## Calculated minimum direct gaps of crystals that contain iodine

We calculated the minimum direct gaps for 6 crystals that contain iodine and collected the results in the table below. The method was PBE+SOC, and the program was Elk 10.4.9. We did not relax the structures in this step. They had already been relaxed with PBE. Unlike the other columns, the mean atomic mass needed no calculation. We worked it out from the formula.

| crystal | structure | mean atomic mass (u) | minimum direct gap (eV) |
|---|---|---|---|
| AgI | zinc blende | 117.39 | 1.115 |
| RbI | rock salt | 106.18 | 3.469 |
| TlI | CsCl type | 165.64 | 1.822 |
| InI | CsCl type | 120.86 | 1.127 |
| KI | CsCl type | 83.00 | 3.286 |
| CsI | CsCl type | 129.91 | 3.455 |

In this set of crystals, the mean atomic mass told us little about the minimum direct gap. We saw no clear pattern between them. Looking down the minimum direct gap column, we found the largest value for RbI (3.469 eV) and the smallest for AgI (1.115 eV).